**Table of mean nearest-neighbour distance and formation energy for crystals that contain tellurium**

I ran HSE06 calculations in the unnamed plane-wave code on 7 crystals that contain tellurium to get their mean nearest-neighbour distance and formation energy. The table gives the results.

```
crystal,structure,mean nearest-neighbour distance (Å),formation energy (eV/atom)
NbTe,NiAs type,2.79,-0.225
Li2CdSiTe4,I-42m,2.61,-0.639
ZnCuAgSiTe4,I-4,2.60,-0.284
ZnCu2GeTe2Se2,P1,2.47,-0.391
Mg2CdHgTe4,P3m1,2.82,-0.735
Hg5Te2Se3,R3m,2.70,-0.288
Pt4GeTe5,R-3m,2.76,-0.220
```

Mg2CdHgTe4 has the largest mean nearest-neighbour distance in the table, 2.82 Å, and ZnCu2GeTe2Se2 the smallest, 2.47 Å. The mean nearest-neighbour distance and the formation energy appear unrelated here. Li2CdSiTe4 and ZnCuAgSiTe4 have nearly the same mean nearest-neighbour distance (2.61 Å and 2.60 Å), but clearly different values of formation energy: -0.639 eV/atom and -0.284 eV/atom.